**Computed minimum direct gaps for crystals of space group R-3m**

The following 9 crystals of space group R-3m are shown with minimum direct gaps. The calculations used LDA and were run in FLEUR MaX-R8.1. The crystal structures used here were relaxed beforehand with PBEsol. Unlike the other values, the mean atomic mass follows directly from the formula.

```json
[
  {"crystal": "KBiS2", "mean atomic mass (u)": 78, "minimum direct gap (eV)": 1.6},
  {"crystal": "B6As", "mean atomic mass (u)": 20, "minimum direct gap (eV)": 2.7},
  {"crystal": "AlAgO2", "mean atomic mass (u)": 42, "minimum direct gap (eV)": 2.8},
  {"crystal": "BaHgCl2F2", "mean atomic mass (u)": 74, "minimum direct gap (eV)": 2.3},
  {"crystal": "GaAlN2", "mean atomic mass (u)": 31, "minimum direct gap (eV)": 2.4},
  {"crystal": "RbBiS2", "mean atomic mass (u)": 90, "minimum direct gap (eV)": 1.6},
  {"crystal": "ZnSiN2", "mean atomic mass (u)": 30, "minimum direct gap (eV)": 2.7},
  {"crystal": "Ca2IN", "mean atomic mass (u)": 55, "minimum direct gap (eV)": 2.3},
  {"crystal": "HgPbO2", "mean atomic mass (u)": 110, "minimum direct gap (eV)": 1.7}
]
```

The minimum direct gap and the mean atomic mass tend to run opposite. A larger minimum direct gap usually comes with a lower mean atomic mass. Compare AlAgO2 and B6As. The minimum direct gap is larger for AlAgO2 (2.8 eV) than for B6As (2.7 eV). The mean atomic mass is higher for AlAgO2 (42 u) than for B6As (20 u).